## Crystals of three elements: minimum direct gap and effective electron mass

Below you'll find the minimum direct gap and effective electron mass of 7 crystals of three elements. Everything was calculated in VASP 6.6.1 at the HLE17 level. All structures had already been relaxed with HSE06 before these calculations. Just to be clear, the mean atomic mass comes from the formula, not from the calculations.

```
crystal    structure  minimum direct gap (eV)  mean atomic mass (u)  electron mass (mₑ)
LaTaO4        Cmc2_1                     2.95                 63.98                 5.6
Zr3TiO8        I-42m                     3.59                 37.46                 3.4
Cs2PtCl6       Fm-3m                     2.40                 74.84                 1.5
Rb2PtCl6       Fm-3m                     2.30                 64.30                 1.2
K2PtCl6        Fm-3m                     2.22                 54.00                 1.0
SbNO      I2_12_12_1                     2.01                 50.59                 0.7
HfPbN2        P4/nmm                     1.23                103.43                 0.3
```

Roughly speaking, crystals with a larger effective electron mass tend to have a larger minimum direct gap too. One exception is LaTaO4 against Zr3TiO8: LaTaO4 has the larger effective electron mass (5.6 mₑ versus 3.4 mₑ), but its minimum direct gap is smaller, 2.95 eV versus 3.59 eV. Take the 3 crystals that contain oxygen: mean effective electron mass 3.2 mₑ. The others: mean effective electron mass 1.0 mₑ.